Crystals that contain oxygen: mean nearest-neighbour distance and formation energy

For 12 crystals that contain oxygen, this entry gives mean nearest-neighbour distance and formation energy as obtained from r2SCAN calculations in VASP. Mean atomic masses in the table come directly from the formulas, not from the calculations.

| crystal | structure | mean nearest-neighbour distance (Å) | mean atomic mass (u) | formation energy (eV/atom) |
|---|---|---|---|---|
| MgV2O6 | Fm-3m | 1.922 | 24.69 | −2.325 |
| SiGeO4 | I-4 | 1.644 | 27.45 | −2.398 |
| LaB2ClO4 | P-1 | 1.670 | 32.50 | −2.989 |
| TiGe3O8 | C2/m | 1.892 | 32.81 | −2.215 |
| ScAlCu2O4 | C2/m | 1.882 | 32.88 | −2.423 |
| HfSi2SnO8 | Imm2 | 1.806 | 40.11 | −2.746 |
| MgZn2CdO4 | C2 | 1.980 | 41.43 | −1.817 |
| Sr2NiTeO6 | I4/m | 2.071 | 45.75 | −2.188 |
| Sr3HfTiO7 | I4mm | 2.133 | 50.10 | −3.508 |
| BiFeO3 | cubic perovskite | 2.095 | 62.56 | −1.240 |
| La2TiPbO6 | P4/mmm | 2.162 | 62.89 | −2.609 |
| BaAg2O2 | P-3m1 | 2.530 | 77.01 | −1.091 |

The mean nearest-neighbour distance ranges from 1.644 Å for SiGeO4 to 2.530 Å for BaAg2O2. The mean nearest-neighbour distance and the mean atomic mass mostly rise together in this table. Against the trend, MgV2O6 combines a larger mean nearest-neighbour distance than HfSi2SnO8 (1.922 Å versus 1.806 Å) with a lower mean atomic mass (24.69 u versus 40.11 u).